We report the mean nearest-neighbour distances of 14 crystals that contain arsenic, calculated at the PBEsol level with VASP 6.6.1. The mean atomic mass is not a calculated result but follows directly from the formula.

| crystal | mean atomic mass (u) | mean nearest-neighbour distance (Å) |
|---|---|---|
| InTlPt10AsP (Pmm2) | 170 | 2.548 |
| CdPbAsP (P-4) | 106 | 2.598 |
| Cd2Si2Sb3As (C2) | 90 | 2.528 |
| MgIn2SnAs4 (I-42m) | 84 | 2.617 |
| FeCuSbAs (P3m1) | 79 | 2.433 |
| Ga4SbAs3 (Cm) | 78 | 2.469 |
| Y5AlAs6 (P-6m2) | 77 | 2.758 |
| RbLaMg4As4 (P2/m) | 62 | 2.749 |
| Ga2AsP (Pmc2_1) | 61 | 2.377 |
| Al3Ga3As5P (Cm) | 58 | 2.425 |
| KHf2AsO6 (Amm2) | 57 | 2.047 |
| AlGa3As2P2 (Pm) | 56 | 2.378 |
| AlB5As2P4 (Cm) | 30 | 2.013 |
| Li6AsPO8 (P23) | 17 | 1.780 |

At the two ends of the mean nearest-neighbour distance range sit Y5AlAs6, with 2.758 Å, and Li6AsPO8, with 1.780 Å. Crystals with a higher mean atomic mass tend to have a larger mean nearest-neighbour distance as well. For InTlPt10AsP and Y5AlAs6 the pattern is reversed: InTlPt10AsP leads in mean atomic mass (170 u against 77 u), yet its mean nearest-neighbour distance is smaller (2.548 Å against 2.758 Å).